Crystals that contain copper: bulk modulus, Young's modulus and density

The following table covers 16 crystals that contain copper and gives their bulk modulus, Young's modulus and density as calculated with PET-MAD-S 1.6 in UPET.

| crystal | bulk modulus (GPa) | Young's modulus (GPa) | density (g/cm³) |
|---|---|---|---|
| CuIr3 (Cu3Au type) | 266 | 288.61 | 19.3 |
| CuPt2W (P4/mmm) | 212 | 280.92 | 18.3 |
| Zr2Hf2CuAu (C2/m) | 106 | 115.50 | 11.1 |
| CuAuSn2 (Imm2) | 82 | 73.53 | 9.9 |
| Al2CuAu (P2_1/m) | 101 | 107.45 | 8.4 |
| TlCuTe2 (I-42d) | 45 | 48.23 | 6.9 |
| Al6CuPt2 (P-3m1) | 114 | 114.89 | 6.7 |
| Al4CuIr (I422) | 124 | 87.14 | 6.6 |
| Al8Cu2PtIr (P422) | 124 | 82.11 | 6.6 |
| Cu2O (Pn-3m) | 128 | 27.42 | 6.2 |
| InCuSe2 (R3m) | 55 | 52.59 | 5.7 |
| InCuSe2 (P-4m2) | 59 | 56.83 | 5.7 |
| GaCuSe2 (I-42d) | 64 | 72.96 | 5.5 |
| CdCu2SiSe4 (I-4) | 63 | 62.76 | 5.4 |
| Ga2InCu3Se3S3 (P31m) | 67 | 61.54 | 5.0 |
| Al2CuAgSe4 (Pc) | 60 | 59.16 | 4.9 |

The Young's modulus and the density mostly increase together across the table. Compare GaCuSe2 and TlCuTe2. The Young's modulus of GaCuSe2 is higher, 72.96 GPa against 48.23 GPa, yet its density of 5.5 g/cm³ is lower than the 6.9 g/cm³ of TlCuTe2. The pair of Ga2InCu3Se3S3 and Cu2O likewise runs against the trend. Although Ga2InCu3Se3S3 has a higher Young's modulus (61.54 GPa, against 27.42 GPa), its density is lower, at 5.0 g/cm³ compared with 6.2 g/cm³ for Cu2O.